Table of density of states near the Fermi level and work function for films that contain iridium

The table listed the density of states near the Fermi level and work function of 8 films that contain iridium, calculated with PBE in GPAW. Before these calculations, all structures had been relaxed using PBEsol.

| crystal | crystal structure | film | DOS within 0.2 eV of the Fermi level (states/eV per atom) | work function (eV) |
|---|---|---|---|---|
| Ir2Ru3(111) | – | 11 Å, Ir at the surface | 1.120 | 5.3 |
| CoIr(001) | – | 9 Å, Ir at the surface | 1.671 | 5.1 |
| Cu5Ir(100) | C2/m | 18.8 Å | 0.546 | 5.0 |
| Al2CoIr(110) | Heusler | 8.3 Å | 0.612 | 4.9 |
| AgPt2Ir(010) | – | 8 Å, Ag at the surface | 1.083 | 4.9 |
| Ni3IrSi4(001) | – | 9 Å, Ir at the surface | 0.415 | 4.8 |
| V2AlIr(110) | – | 8 Å, Al at the surface | 1.025 | 4.4 |
| Al2CuIr(10-10) | P6_3mc | 10.8 Å | 0.336 | 4.2 |

Of the crystals listed, Ir2Ru3(111) had the largest work function, 5.3 eV, and Al2CuIr(10-10) had the smallest work function, 4.2 eV. The crystals with the larger work function generally also had the higher density of states near the Fermi level. The tendency did not hold for Cu5Ir(100) and V2AlIr(110). With a larger work function (5.0 eV against 4.4 eV), Cu5Ir(100) nevertheless had the lower density of states near the Fermi level of the two (0.546 states/eV per atom against 1.025 states/eV per atom). Averaged over the 3 crystals that contain aluminium, the work function was 4.5 eV, and over the rest 5.0 eV.